## Table of Poisson's ratio and shear modulus for crystals that contain nitrogen

The table holds calculated Poisson's ratio and shear modulus for 7 crystals that contain nitrogen. The method was RPBE, and the program was SIESTA.

```json
[
  {"crystal": "HfMoN2", "structure": "P-3m1", "Poisson's ratio": 0.2281, "shear modulus (GPa)": 178},
  {"crystal": "HfN", "structure": "WC type", "Poisson's ratio": 0.2578, "shear modulus (GPa)": 132},
  {"crystal": "Sc3InN4", "structure": "P4/mmm", "Poisson's ratio": 0.2122, "shear modulus (GPa)": 121},
  {"crystal": "Y2ScInN4", "structure": "P2/m", "Poisson's ratio": 0.2395, "shear modulus (GPa)": 97},
  {"crystal": "GaN", "structure": "wurtzite", "Poisson's ratio": 0.2421, "shear modulus (GPa)": 94},
  {"crystal": "HfN", "structure": "zinc blende", "Poisson's ratio": 0.3077, "shear modulus (GPa)": 84},
  {"crystal": "HfN", "structure": "wurtzite", "Poisson's ratio": 0.3842, "shear modulus (GPa)": 45}
]
```

HfN (wurtzite) has the highest Poisson's ratio in the table, 0.3842. The lowest Poisson's ratio belongs to Sc3InN4, with 0.2122. There is a trend. A higher Poisson's ratio tends to go with a lower shear modulus. The trend has exceptions. One is HfN (WC type). Its Poisson's ratio is 0.2578, above the 0.2395 of Y2ScInN4. But its shear modulus, 132 GPa, is higher than the 97 GPa of Y2ScInN4. The mean Poisson's ratio is 0.2944 for the 4 crystals that contain hafnium. For the others it is 0.2313.